The values below are calculated with PBE in GPAW and cover the elastic constant C44, transverse speed of sound and volume per atom of 8 crystals with the Heusler structure that contain ruthenium.

| crystal | C44 (GPa) | transverse speed of sound (km/s) | volume per atom (Å³) |
|---|---|---|---|
| Hf2NiRu | 66.9 | 2.0 | 16.76 |
| Ru2SiGe | 58.4 | 3.1 | 13.35 |
| TiNbRu2 | 79.2 | 2.7 | 15.30 |
| AlRu2Mo | 109.5 | 3.0 | 14.29 |
| V2RuW | 100.5 | 3.2 | 14.12 |
| RuWSi2 | 43.7 | 2.3 | 13.56 |
| LiCrRu2 | 80.3 | 2.9 | 12.39 |
| NbAlRu2 | 113.2 | 3.6 | 14.77 |

Across the table, the volume per atom does not follow the transverse speed of sound in any clear way. With 16.76 Å³, Hf2NiRu tops the table in volume per atom, and LiCrRu2 comes last with 12.39 Å³.